Here we look at 11 films with (001) faces. For each of them the table gives the surface energy and mean nearest-neighbour distance, calculated with PET-OMat-S in UPET.

| crystal | crystal structure | film | surface energy (J/m²) | mean nearest-neighbour distance (Å) |
|---|---|---|---|---|
| W2Mo(001) | I4/mmm | 18.9 Å | 3.899 | 2.70 |
| Ta(001) | bcc | 14.8 Å | 2.503 | 2.82 |
| Co2P(001) | Pnma | 13.1 Å | 1.818 | 2.18 |
| TiSi2(001) | Fddd | 8.4 Å | 1.701 | 2.51 |
| MnAu2(001) | I4/mmm | 13.0 Å | 1.174 | 2.79 |
| ZrHfN2(001) | I4_1/amd | 6.8 Å | 1.145 | 2.23 |
| ZrTiO4(001) | P2/c | 10.3 Å | 0.967 | 1.94 |
| Al2Cu(001) | P2/m | 6.6 Å | 0.926 | 2.67 |
| Al5Co(001) | P2/m | 13.0 Å | 0.789 | 2.59 |
| In(001) | I4/mmm | 11.3 Å | 0.367 | 3.36 |
| CdCl2(001) | Pnnm | 9.7 Å | 0.287 | 2.58 |

Knowing the surface energy of a crystal here tells us little about its mean nearest-neighbour distance. The mean nearest-neighbour distance of In(001), 3.36 Å, is the largest in the table, while that of ZrTiO4(001), 1.94 Å, is the smallest.